# Table of longitudinal speed of sound, Young's modulus and Debye temperature for crystals that contain cadmium

Listed here are the longitudinal speed of sound, Young's modulus and Debye temperature of 12 crystals that contain cadmium, each value calculated with SevenNet-0 in SevenNet 0.13.0.

| crystal | structure | longitudinal speed of sound (km/s) | Young's modulus (GPa) | elastic Debye temperature (K) |
|---|---|---|---|---|
| CdAl2O4 | Cmcm | 6.86 | 163.88 | 516.0 |
| MgAlGa3CdO8 | R3m | 6.70 | 156.16 | 494.6 |
| Mn2CdO4 | I4_1/a | 5.70 | 92.83 | 360.0 |
| ScInCdO4 | R3m | 5.66 | 94.13 | 341.8 |
| ZnCd4O5 | R-3m | 5.02 | 102.90 | 316.4 |
| CdSnP2 | Amm2 | 3.80 | 35.38 | 188.4 |
| CdSiSbN | P3m1 | 3.65 | 32.68 | 178.4 |
| CaCdH2Cl2O2 | P3m1 | 3.55 | 29.81 | 245.2 |
| Cd4TeSeS2 | Amm2 | 3.43 | 34.48 | 171.4 |
| RbCdBr3 | cubic perovskite | 3.07 | 26.83 | 158.9 |
| ZnCd4Te4Se | R3m | 3.01 | 28.08 | 142.6 |
| CdPb5Se6 | C2/m | 2.96 | 50.10 | 170.6 |

Where the Young's modulus is higher, the Debye temperature tends to be higher too. I note CdPb5Se6 and CaCdH2Cl2O2 as one departure from the rule. The Young's modulus of CdPb5Se6 (50.10 GPa) is higher than that of CaCdH2Cl2O2 (29.81 GPa), and still its Debye temperature, 170.6 K, is lower than 245.2 K.

The Young's modulus of CdAl2O4, 163.88 GPa, is the highest in the table, and that of RbCdBr3, 26.83 GPa, is the lowest. I split the table into the 6 crystals that contain oxygen and the others. The mean Young's modulus is 106.62 GPa for the first group and 34.59 GPa for the second.